Calculated work function and density of states near the Fermi level of films with (11-20) faces

The table below lists the work function and density of states near the Fermi level of 14 films with (11-20) faces, all calculated with PBE in SIESTA 5.4.2. The crystal structures had already been relaxed with LDA before these calculations were done.

| crystal | crystal structure | film | work function (eV) | DOS within 0.2 eV of the Fermi level (states/eV per atom) |
|---|---|---|---|---|
| Si2Ge5C(11-20) | P3m1 | 5.6 Å | 4.593 | 0.288 |
| CdNiO2(11-20) | P3m1 | 6.5 Å | 4.286 | 0.354 |
| LuAuGe(11-20) | P6_3mc | 4.3 Å | 3.889 | 0.359 |
| Al3CoAu(11-20) | P3m1 | 8.2 Å | 4.468 | 0.410 |
| Al5Ni2Cu2Pt(11-20) | P3m1 | 6.0 Å | 4.421 | 0.451 |
| CoNiSi4(11-20) | R-3m | 3.7 Å | 4.492 | 0.479 |
| InNiCu(11-20) | P3m1 | 6.3 Å | 4.367 | 0.520 |
| WMoN2(11-20) | P3m1 | 7.0 Å | 4.146 | 0.557 |
| ZrHfN2(11-20) | P-6m2 | 6.2 Å | 3.149 | 0.574 |
| WN(11-20) | WC type | 7.1 Å | 4.172 | 0.576 |
| Al4CuRu(11-20) | R-3m | 6.1 Å | 4.128 | 0.618 |
| HfNbN2(11-20) | P-3m1 | 6.0 Å | 3.487 | 0.630 |
| TiMoN2(11-20) | P-6m2 | 8.6 Å | 3.697 | 0.655 |
| TiTa3C3(11-20) | R3m | 4.6 Å | 3.554 | 0.672 |

Looking at the work function, the two ends of the range are Si2Ge5C(11-20) at 4.593 eV and ZrHfN2(11-20) at 3.149 eV. The data suggest that the density of states near the Fermi level tends to decrease as the work function increases, even if not every crystal follows this. CoNiSi4(11-20) and CdNiO2(11-20) are a case where the tendency fails, since CoNiSi4(11-20) has the larger work function (4.492 eV compared with 4.286 eV) but a density of states near the Fermi level that is higher (0.479 states/eV per atom compared with 0.354 states/eV per atom). The mean work function is 3.730 eV for the 5 crystals that contain nitrogen and 4.244 eV for all the others.